Listed below are 13 films with (010) faces with their density of states near the Fermi level and work function, as obtained from WC calculations in SIESTA. All structures had been relaxed with PBE before these calculations.

| crystal | crystal structure | film | DOS within 0.2 eV of the Fermi level (states/eV per atom) | work function (eV) |
|---|---|---|---|---|
| Ti3CoPd2Ge3(010) | Amm2 | 5.7 Å | 0.94 | 3.775 |
| GaAlSb2(010) | Cm | 8.4 Å | 0.35 | 4.435 |
| TaNbWC3(010) | Imm2 | 6.7 Å | 0.50 | 3.694 |
| TiSi(010) | Cmmm | 12.6 Å | 0.68 | 3.417 |
| FeCo2Pt3(010) | C2/m | 7.6 Å | 1.20 | 4.800 |
| VWSi2Ge2(010) | Cmmm | 8.0 Å | 0.60 | 4.437 |
| VWO4(010) | Cmmm | 13.7 Å | 0.49 | 5.141 |
| Ni2SiGe(010) | P2_1/m | 6.8 Å | 0.44 | 4.516 |
| Zr2HfCN2(010) | Immm | 4.6 Å | 0.37 | 2.172 |
| LaSi(010) | Pnma | 8.0 Å | 0.75 | 2.557 |
| CoAgSn2(010) | Pmn2_1 | 6.9 Å | 0.90 | 4.350 |
| Mn2Fe3B5(010) | – | 7 Å, Mn at the surface | 0.71 | 4.474 |
| TiNbO4(010) | Cmmm | 6.8 Å | 0.69 | 4.261 |

Zr2HfCN2(010) has the smallest work function in the table, at 2.172 eV. The largest work function, 5.141 eV, is found for VWO4(010). Sorting the entries by density of states near the Fermi level does not bring the work function into any clear order.